For this part of the report, 9 crystals of space group Cm that contain sulfur were calculated with PBEsol in the unnamed plane-wave code, and their Poisson's ratio and effective electron mass are given in the table.

```
crystal      Poisson's ratio  electron mass (mₑ)
Mg2CdHg3S6             0.373               0.080
Cd6SeS5                0.368               0.100
Mg2ZnHgTe3S            0.342               0.114
Zn2AlAgSe3S            0.336               0.123
CdCu2SiSeS3            0.339               0.146
GaIn3Te2S4             0.236               0.210
Li2MgSiSe3S            0.326               0.253
Al3GaTe2S4             0.210               0.345
BeCu2SiSeS3            0.306               0.400
```

BeCu2SiSeS3 came out with the largest effective electron mass, 0.400 mₑ, and Mg2CdHg3S6 with the smallest effective electron mass, 0.080 mₑ. When the crystals were compared, those with a larger effective electron mass mostly had a lower Poisson's ratio. This did not hold for CdCu2SiSeS3 and Zn2AlAgSe3S. The effective electron mass of CdCu2SiSeS3 was larger, 0.146 mₑ against 0.123 mₑ, yet its Poisson's ratio was higher, 0.339 against 0.336. For the 3 crystals that contain cadmium, the mean effective electron mass came to 0.109 mₑ, compared with 0.241 mₑ for all the others.